Table of minimum optical phonon frequency and volume per atom for crystals of two elements

The table lists the minimum optical phonon frequency and volume per atom of 9 crystals of two elements, which we calculate with r2SCAN in the unnamed code.

| crystal | structure | min. optical phonon at Γ (cm⁻¹) | volume per atom (Å³) |
|---|---|---|---|
| BaGa2 | P4/nmm | 73.39 | 28.11 |
| Th2Ga | I4/mcm | 47.28 | 27.72 |
| Th2Zn | I4/mcm | 48.23 | 26.91 |
| Ge3Sn | P-4m2 | 66.89 | 25.78 |
| InCd3 | Cu3Au type | 56.73 | 22.76 |
| CuS | P4_2/mmc | 129.70 | 17.84 |
| NbMo | Cmme | 107.03 | 16.72 |
| LaNi2 | cubic Laves | 99.50 | 16.29 |
| MgO | wurtzite | 197.53 | 11.78 |

Crystals with a higher minimum optical phonon frequency mostly have a smaller volume per atom. BaGa2 and Th2Zn go against this tendency. The minimum optical phonon frequency of BaGa2 is higher (73.39 cm⁻¹ against 48.23 cm⁻¹), yet its volume per atom is larger (28.11 Å³ against 26.91 Å³). The comparison of CuS with LaNi2 gives a further exception. Although CuS has the higher minimum optical phonon frequency, with 129.70 cm⁻¹ against 99.50 cm⁻¹, its volume per atom (17.84 Å³) is larger than the value for LaNi2 (16.29 Å³). MgO gives the smallest volume per atom we find in this table, 11.78 Å³, while BaGa2 gives the largest volume per atom, 28.11 Å³.